This table gives the volume per atom and density of 17 crystals of three elements as calculated with PBEsol+D3 in GPAW. Unlike the other columns, the mean atomic mass needs no calculation. It is fixed by the chemical formula.

```
crystal	mean atomic mass (u)	volume per atom (Å³)	density (g/cm³)
ZrTiN2 (P4/mmm)	41.78	10.5	6.6
Ta2CN (P4/mmm)	96.98	10.6	15.3
SrFeO3 (cubic perovskite)	38.29	10.8	5.9
BaTiO3 (P4mm)	46.64	12.6	6.1
SrNbO3 (cubic perovskite)	45.70	12.8	5.9
BaPbO3 (cubic perovskite)	78.51	15.5	8.4
TiNCl (Pmmn)	32.44	15.9	3.4
Zr2AlSi (Amm2)	59.38	17.9	5.5
WSeS (P-3m1)	98.29	18.1	9.0
MgCdS2 (P4/mmm)	50.21	18.4	4.5
TaSeS (P3m1)	97.33	19.0	8.5
Zn2SeS (P-4m2)	60.45	20.2	5.0
PtTeSe (P3m1)	133.88	20.9	10.7
TiTeSe (P3m1)	84.81	22.3	6.3
SnSeS (P3m1)	76.58	23.1	5.5
BiTeBr (P3m1)	138.83	32.9	7.0
CsPbBr3 (cubic perovskite)	115.96	39.1	4.9
```

Of all crystals in the table, CsPbBr3 has the largest volume per atom, at 39.1 Å³, and ZrTiN2 the smallest, at 10.5 Å³. As a rule, where the mean atomic mass is higher, the volume per atom is larger too. Ta2CN and MgCdS2 go against this tendency: Ta2CN has the higher mean atomic mass (96.98 u against 50.21 u), yet its volume per atom is smaller, 10.6 Å³ against 18.4 Å³. Splitting the table into the 3 crystals that contain nitrogen and the rest gives mean volume per atom values of 12.3 Å³ and 20.3 Å³.